Calculated density of states near the Fermi level and surface energy for films with (100) faces

For 10 films with (100) faces, I calculated the density of states near the Fermi level and surface energy with PBE in Quantum ESPRESSO, and the results are in the table below.

\begin{tabular}{lrrrr}
\hline
crystal & crystal structure & film & DOS within 0.2 eV of the Fermi level (states/eV per atom) & surface energy (J/m²) \\
\hline
IrSi(100) & Pnma & 11.1 Å & 0.636 & 2.501 \\
Al4CuRu(100) & P4/nmm & 4.1 Å & 0.603 & 1.306 \\
KMnP(100) & P4/nmm & 9.5 Å & 0.606 & 0.643 \\
ZrHfSi4(100) & Pmma & 5.5 Å & 0.480 & 1.622 \\
Al2CoNi(100) & P2\_1 & 13.8 Å & 0.685 & 1.785 \\
ZrNiP2(100) & P4/nmm & 3.6 Å & 0.497 & 1.388 \\
AlNi2Sb(100) & Pmn2\_1 & 5.8 Å & 0.597 & 1.180 \\
Li9Al4(100) & P-1 & 8.7 Å & 0.435 & 0.919 \\
TiCu(100) & Pnma & 10.4 Å & 1.395 & 1.712 \\
Hf2CN(100) & C2/m & 4.9 Å & 0.467 & 3.401 \\
\hline
\end{tabular}

In terms of density of states near the Fermi level, the range runs from 0.435 states/eV per atom for Li9Al4(100) up to 1.395 states/eV per atom for TiCu(100). The surface energy and the density of states near the Fermi level don't seem to be related in any clear way here.